## Ionisation energy and mean nearest-neighbour distance for a set of films that contain aluminium

The table lists ionisation energy and mean nearest-neighbour distance for 10 films that contain aluminium. All values were obtained from r2SCAN calculations in GPAW.

| crystal | crystal structure | film | ionisation energy (eV) | mean nearest-neighbour distance (Å) |
|---|---|---|---|---|
| AlSb(110) | zinc blende | 8.8 Å | 5.13 | 2.652 |
| Al7Sb2As5(110) | – | 14 Å, Sb at the surface | 4.99 | 2.462 |
| AlGa2As3(11-20) | P3m1 | 10.0 Å | 5.35 | 2.441 |
| Al2GaAs3(11-20) | P3m1 | 6.0 Å | 5.54 | 2.440 |
| AlAs(110) | zinc blende | 12.1 Å | 5.62 | 2.439 |
| Ga3AlAs4(11-20) | P3m1 | 10.0 Å | 5.47 | 2.435 |
| Al3As2P(100) | I-4m2 | 6.0 Å | 5.65 | 2.395 |
| AlGa4As5(11-20) | R3m | 4.0 Å | 5.59 | 2.394 |
| AlP(110) | zinc blende | 17.4 Å | 5.96 | 2.353 |
| AlN(110) | zinc blende | 6.2 Å | 5.90 | 1.821 |

In general, ionisation energy falls as mean nearest-neighbour distance rises in this set. An exception is AlSb(110), whose mean nearest-neighbour distance of 2.652 Å exceeds that of Al7Sb2As5(110) (2.462 Å), yet whose ionisation energy (5.13 eV) is higher than that of Al7Sb2As5(110) (4.99 eV). Among all entries, AlP(110) has the highest ionisation energy at 5.96 eV, while Al7Sb2As5(110) has the lowest at 4.99 eV.